**Minimum optical phonon frequency, mean nearest-neighbour distance, shear modulus and density of crystals that contain zinc**

Here are 9 crystals that contain zinc, with their minimum optical phonon frequency, mean nearest-neighbour distance, shear modulus and density as calculated with PET-MAD-S 1.6 using UPET 0.3.1.

| crystal | min. optical phonon at Γ (cm⁻¹) | mean nearest-neighbour distance (Å) | shear modulus (GPa) | density (g/cm³) |
|---|---|---|---|---|
| HgZnTe2 (P3m1) | 27.35 | 2.70 | 14 | 6.78 |
| Sr2ZnPt (R3m) | 80.97 | 2.89 | 15 | 5.43 |
| ZnHg4S5 (R3m) | 19.31 | 2.49 | 15 | 6.90 |
| Mg3Zn3Te5Se (P3m1) | 24.07 | 2.66 | 18 | 4.55 |
| ZnTe (wurtzite) | 45.99 | 2.65 | 24 | 5.62 |
| Zn5Te4Se (R3m) | 31.90 | 2.59 | 25 | 5.56 |
| Zn7Te5SeS (Cm) | 47.75 | 2.52 | 26 | 5.46 |
| Zn2Sn2AsP3 (C2) | 81.82 | 2.43 | 37 | 4.78 |
| MgZnF4 (Cmmm) | 79.87 | 1.99 | 50 | 4.10 |

- Looking at shear modulus alone, MgZnF4 leads with 50 GPa, and HgZnTe2 trails with 14 GPa.
- As a rule, the mean nearest-neighbour distance falls as the shear modulus rises in this table.
- Not every pair fits. With a shear modulus of 24 GPa, ZnTe is ahead of ZnHg4S5 at 15 GPa, but its mean nearest-neighbour distance of 2.65 Å is larger than the 2.49 Å of ZnHg4S5.